**Calculated Fermi velocity and density of states near the Fermi level of crystals that contain nickel**

We look at the Fermi velocity and density of states near the Fermi level of 6 crystals that contain nickel. The numbers are calculated, not measured. The method is SCAN, and the program is GPAW. Before these calculations, all structures had been relaxed with PBE. Note the difference in origin: the mean atomic mass is set by the formula, while the other values are calculated.

```
crystal           mean Fermi velocity (×10⁵ m/s)  mean atomic mass (u)  DOS within 0.2 eV of the Fermi level (states/eV per atom)
FeNi (CsCl type)                           3.235                    57                                                      1.270
NiMo (P4/mmm)                              4.059                    77                                                      0.964
FeNi (P4/mmm)                              5.404                    57                                                      0.595
AlNiCu (P3m1)                              5.078                    50                                                      0.518
NiGe (CsCl type)                           6.743                    66                                                      0.478
NiGe (NiAs type)                           7.064                    66                                                      0.471
```

Crystals with a higher Fermi velocity mostly have a lower density of states near the Fermi level. This is a tendency, not a strict rule. An exception appears with FeNi (P4/mmm) and AlNiCu. Of the two, FeNi (P4/mmm) has the higher Fermi velocity: 5.404 ×10⁵ m/s versus 5.078 ×10⁵ m/s. Its density of states near the Fermi level, however, is higher: 0.595 states/eV per atom versus 0.518 states/eV per atom. Of all crystals in the table, NiGe (NiAs type) has the highest Fermi velocity, at 7.064 ×10⁵ m/s. The lowest Fermi velocity belongs to FeNi (CsCl type), at 3.235 ×10⁵ m/s.